Listed below are 19 point defects in crystals that contain arsenic together with their distance to the site's neighbours and change in volume per atom. All values were calculated with PET-MAD-S 1.6 using UPET 0.3.1.

```
crystal      crystal structure                                         defect  mean distance to neighbours (Å)  change in volume (%)
Ba2Pd4BiAs3               I4mm                                         25% Cu                           2.5367                -1.248
B2SbAs                     R3m                                          25% S                           2.1446                -1.032
In2Pt8As                P4/mmm                     Ga-doped, cell of 44 atoms                           2.7972                -0.670
GaIn3AsN3                   Pm                                       16.7% Cd                           2.2230                -0.666
Ga4In2Sb5As                 Pm                                         10% Sn                           2.6976                -0.118
Al2In2Sb3As                 Pm                     Ga-doped, cell of 32 atoms                           2.6189                -0.077
In2SbAs                    R3m                     Te-doped, cell of 28 atoms                           2.9006                 0.613
BiAsSe                    Pnma                     Sn-doped, cell of 24 atoms                           2.8234                 0.695
Al4GaAs5                  Imm2                                         20% Ge                           2.5078                 0.845
Ga6AsP2N3                 P3m1                                       16.7% Mg                           2.4716                 0.989
AlGa2As2P                   Cm  25% Cd, −1% biaxial strain in the (001) plane                           2.5473                 1.027
AlGa2InAs4                  Pm                                       12.5% Se                           2.6199                 1.184
BaPd2As2                P4/mmm                                       8.33% Sb                           2.7711                 1.243
Al2AsP                    P3m1                     Ge-doped, cell of 32 atoms                           2.3980                 1.252
Al4Ga2As5P                  Cm                     Sb-doped, cell of 36 atoms                           2.5876                 1.487
Al2BAs3                   P3m1                     Te-doped, cell of 24 atoms                           2.2972                 2.203
Ag3AsS4                  P-43m                     Bi-doped, cell of 32 atoms                           2.5794                 2.764
MgCuAs                  P4/nmm                     Te-doped, cell of 24 atoms                           2.8886                 3.517
Ca2Y2As2C                P-6m2                      P-doped, cell of 28 atoms                           2.7198                 3.717
```

The largest change in volume per atom in the table is found for P-doped Ca2Y2As2C (3.717 %), the smallest for Ba2Pd4BiAs3 with 25% Cu (-1.248 %). No clear relation between change in volume per atom and distance to the site's neighbours is seen in this table.